**Crystals that contain bromine: elastic constant C13, bulk modulus and minimum direct gap**

In this example we look at 10 crystals that contain bromine. For each of them the table gives the elastic constant C13, bulk modulus and minimum direct gap, all calculated with PBE using VASP 6.6.1.

```
crystal,C13 (GPa),bulk modulus (GPa),minimum direct gap (eV)
CuBr (wurtzite),31.4,42.63,0.5
Ag3Br2Cl (P-3m1),34.9,39.92,1.0
CsBa2AsBr2 (P-6m2),9.8,19.50,1.0
BaYbPBr (R3m),19.0,31.15,1.5
Tl3I2Br (P-6m2),11.9,14.27,2.0
SrLi4S2Br2 (P4/mmm),15.5,27.74,2.7
KInBr2 (P-3m1),11.1,14.72,2.7
Rb2IBr (P4/mmm),4.0,12.32,3.4
CsKBr2 (R-3m),9.0,11.66,4.2
Cs2BrCl (R-3m),8.9,11.33,4.4
```

In most cases, the crystal with the higher bulk modulus of a pair is also the one whose minimum direct gap is smaller, so one property tends to fall as the other rises. We should not expect the rule to hold for every pair. For BaYbPBr and CsBa2AsBr2, the bulk modulus values are 31.15 GPa and 19.50 GPa, so BaYbPBr has the higher one, but the minimum direct gap values are 1.5 eV and 1.0 eV, and the minimum direct gap of BaYbPBr is larger.

If we separate the crystals that contain caesium from the others, we find a mean minimum direct gap of 3.2 eV for these 3 and 2.0 eV for the remaining ones. Of all the crystals listed, Cs2BrCl has the largest minimum direct gap (4.4 eV) and CuBr the smallest (0.5 eV). We should add that calculations alone do not show whether all of these crystals can be made. Several of them are so far purely theoretical.